### Computed density and volume per atom for a set of crystals that contain sulfur

Table 1 gives calculated values of density and volume per atom for 19 crystals that contain sulfur. The calculations used SevenNet-0 and were run in SevenNet 0.13.0. Mean atomic masses are fixed by the composition. They do not depend on the calculations.

| crystal | structure | mean atomic mass (u) | density (g/cm³) | volume per atom (Å³) |
|---|---|---|---|---|
| FeAuSO | Cmme | 75 | 7.850 | 15.9 |
| Pb4Te2SeS | C2/m | 149 | 7.763 | 32.0 |
| Pb2TeS | C2/m | 144 | 7.631 | 31.2 |
| Cd3Pb3Te5S | Pmmm | 136 | 7.322 | 30.8 |
| In2Co3S2 | R-3m | 67 | 6.984 | 16.0 |
| ZnHgS2 | P3m1 | 83 | 5.831 | 23.5 |
| La2TeSO | I-4m2 | 91 | 5.724 | 26.3 |
| Sb2TeS2 | I4/mmm | 87 | 5.706 | 25.3 |
| AgHgAsS3 | Cc | 80 | 5.532 | 24.0 |
| Mg2Hg3SeS4 | R3m | 86 | 5.427 | 26.2 |
| Cd3Se2S | Imm2 | 88 | 5.089 | 28.7 |
| Zn4Se3S | P-43m | 66 | 4.838 | 22.8 |
| Zn4Se3S | Pm | 66 | 4.832 | 22.8 |
| KLuS2 | R-3m | 70 | 4.585 | 25.2 |
| CdZnS2 | P-4m2 | 60 | 4.348 | 23.1 |
| Cu2SeSO8 | Amm2 | 31 | 4.170 | 12.1 |
| SrMg2Sn2S5 | I4/mmm | 53 | 3.782 | 23.4 |
| LiGa2CuS4 | I-42m | 42 | 3.596 | 19.5 |
| Mg3HgS4 | P3m1 | 50 | 3.463 | 24.1 |

Crystals with a higher density tend to have a higher mean atomic mass. The trend does not hold for FeAuSO relative to La2TeSO. The density is higher for FeAuSO (7.850 g/cm³) than for La2TeSO (5.724 g/cm³). The mean atomic mass of FeAuSO (75 u) is nonetheless lower than that of La2TeSO (91 u). Although the atoms of La2TeSO are heavier than those of FeAuSO, La2TeSO is less dense. The reason is its volume per atom of 26.3 Å³, compared with 15.9 Å³. Density is mean atomic mass divided by this volume. Another exception involves In2Co3S2 and Cd3Se2S. Here In2Co3S2 has a higher density, 6.984 g/cm³ versus 5.089 g/cm³. Its mean atomic mass of 67 u is still lower than the 88 u of Cd3Se2S. A heavier mean atomic mass raises density, and a larger volume per atom lowers it. For Cd3Se2S the second effect dominates, with 28.7 Å³ against 16.0 Å³ for In2Co3S2. It is therefore less dense than In2Co3S2. Across the table, the density is highest for FeAuSO and lowest for Mg3HgS4. The two values are 7.850 g/cm³ and 3.463 g/cm³. Crystals that contain lead number 3 in this table. Their mean density is 7.572 g/cm³, compared with 5.110 g/cm³ for the others. A similar density does not imply a similar mean atomic mass. FeAuSO and Pb4Te2SeS have densities of 7.850 g/cm³ and 7.763 g/cm³ but mean atomic masses of 75 u and 149 u.